The table below lists net spin moment per atom and band gap on the k-point mesh for 18 crystals that contain manganese, calculated with PBE+U in VASP. A gap below 0.1 eV counts as zero.

```json
[
  {"crystal": "Li3Mn6O13 (C2/m)", "net moment per atom (μB)": 0.86, "gap on the k-point mesh (eV)": 0.00},
  {"crystal": "KLi7Mn2O6 (C2/m)", "net moment per atom (μB)": 0.00, "gap on the k-point mesh (eV)": 1.23},
  {"crystal": "Mn2AgBiO4 (P4/nmm)", "net moment per atom (μB)": 0.00, "gap on the k-point mesh (eV)": 0.51},
  {"crystal": "La4Mn3O10 (I4/mmm)", "net moment per atom (μB)": 0.77, "gap on the k-point mesh (eV)": 0.00},
  {"crystal": "LaMn2PbO6 (R32)", "net moment per atom (μB)": 0.70, "gap on the k-point mesh (eV)": 0.00},
  {"crystal": "GdMn4Cu3O12 (Im-3)", "net moment per atom (μB)": 0.37, "gap on the k-point mesh (eV)": 0.00},
  {"crystal": "MnCd6O8 (Fm-3m)", "net moment per atom (μB)": 0.20, "gap on the k-point mesh (eV)": 0.15},
  {"crystal": "LiMn8O16 (P1)", "net moment per atom (μB)": 1.00, "gap on the k-point mesh (eV)": 0.37},
  {"crystal": "Na3MnAgO3 (Cc)", "net moment per atom (μB)": 0.00, "gap on the k-point mesh (eV)": 0.45},
  {"crystal": "Mg2MnRuO6 (P2_1/c)", "net moment per atom (μB)": 0.11, "gap on the k-point mesh (eV)": 0.00},
  {"crystal": "MnAlHg2O5 (Ima2)", "net moment per atom (μB)": 0.44, "gap on the k-point mesh (eV)": 0.00},
  {"crystal": "RbLi2MnO3 (Pmmn)", "net moment per atom (μB)": 0.57, "gap on the k-point mesh (eV)": 1.09},
  {"crystal": "SrMn2O5 (C2)", "net moment per atom (μB)": 0.76, "gap on the k-point mesh (eV)": 0.00},
  {"crystal": "MnGaFeO4 (Imma)", "net moment per atom (μB)": 0.00, "gap on the k-point mesh (eV)": 1.59},
  {"crystal": "Ta2Mn2Cd2O9 (P-3c1)", "net moment per atom (μB)": 0.00, "gap on the k-point mesh (eV)": 2.25},
  {"crystal": "Mn7ZnO12 (R-3)", "net moment per atom (μB)": 1.35, "gap on the k-point mesh (eV)": 0.00},
  {"crystal": "Rb3Mn2F9 (P6_3/mmc)", "net moment per atom (μB)": 0.57, "gap on the k-point mesh (eV)": 0.10},
  {"crystal": "Sr3MnPtO6 (R-3c)", "net moment per atom (μB)": 0.00, "gap on the k-point mesh (eV)": 2.27}
]
```

As net spin moment per atom goes up, band gap on the k-point mesh mostly goes down: entries with a larger net spin moment per atom usually show a smaller band gap on the k-point mesh. LiMn8O16 goes against this: its net spin moment per atom is larger than that of GdMn4Cu3O12 (1.00 μB against 0.37 μB), yet its band gap on the k-point mesh is larger (0.37 eV against 0.00 eV).

Caveat: the calculations say nothing about synthesis. Some of these crystals exist only on paper.